The table lists the densities of states near the Fermi level of 11 crystals of space group I-4, calculated with r2SCAN in GPAW. Only the formula is needed for the mean atomic mass, so it does not depend on the calculations.

| crystal | mean atomic mass (u) | DOS within 0.2 eV of the Fermi level (states/eV per atom) |
|---|---|---|
| MgCu4S5 | 44 | 0.71 |
| Cu2GeSnP4 | 55 | 0.49 |
| CdCuGe2P4 | 56 | 0.47 |
| BeSn2PbAs4 | 94 | 0.46 |
| BeCuSn2As4 | 76 | 0.37 |
| CdGe2SnP4 | 63 | 0.29 |
| CuAgHgPbS4 | 88 | 0.16 |
| Si2GeSnN4 | 38 | 0.14 |
| Ge5SnPb4 | 131 | 0.10 |
| Be2GeSnBi4 | 131 | 0.04 |
| Zn2SiSnBi4 | 139 | 0.04 |

In most cases, a crystal with a higher mean atomic mass has a lower density of states near the Fermi level. Against this tendency, BeSn2PbAs4 has a higher mean atomic mass than Si2GeSnN4 (94 u against 38 u) and still a higher density of states near the Fermi level (0.46 states/eV per atom against 0.14 states/eV per atom). Grouping the crystals helps here: the 5 that contain copper have a mean density of states near the Fermi level of 0.44 states/eV per atom, the rest a mean of 0.18 states/eV per atom.